# Computed lattice parameter c, transverse speed of sound and minimum direct gap for crystals of space group I-42m that contain oxygen

For 8 crystals of space group I-42m that contain oxygen, the lattice parameter c, transverse speed of sound and minimum direct gap have been calculated with PBEsol, using VASP. The results are collected in the table below.

| crystal | c (Å) | transverse speed of sound (km/s) | minimum direct gap (eV) |
|---|---|---|---|
| Rb3NbO8 | 7.947 | 1.91 | 3.0 |
| CaZn3O4 | 9.175 | 2.46 | 1.5 |
| CaAg2GeO4 | 9.836 | 1.26 | 0.3 |
| Zn3CdO4 | 9.284 | 2.29 | 0.2 |
| BaSrHf2O6 | 8.296 | 3.54 | 3.9 |
| Rb2KNbO8 | 7.777 | 1.89 | 3.0 |
| Li3NbO4 | 8.910 | 3.11 | 5.3 |
| Li3VO4 | 8.620 | 3.66 | 4.1 |

Where the transverse speed of sound is higher, the minimum direct gap is usually larger too. One departure from the trend concerns Zn3CdO4 and Rb2KNbO8. With a transverse speed of sound of 2.29 km/s, Zn3CdO4 lies above Rb2KNbO8 at 1.89 km/s, but its minimum direct gap, 0.2 eV, is smaller than that of Rb2KNbO8, 3.0 eV. The values of transverse speed of sound are bounded by those of Li3VO4 and CaAg2GeO4, at 3.66 km/s and 1.26 km/s respectively.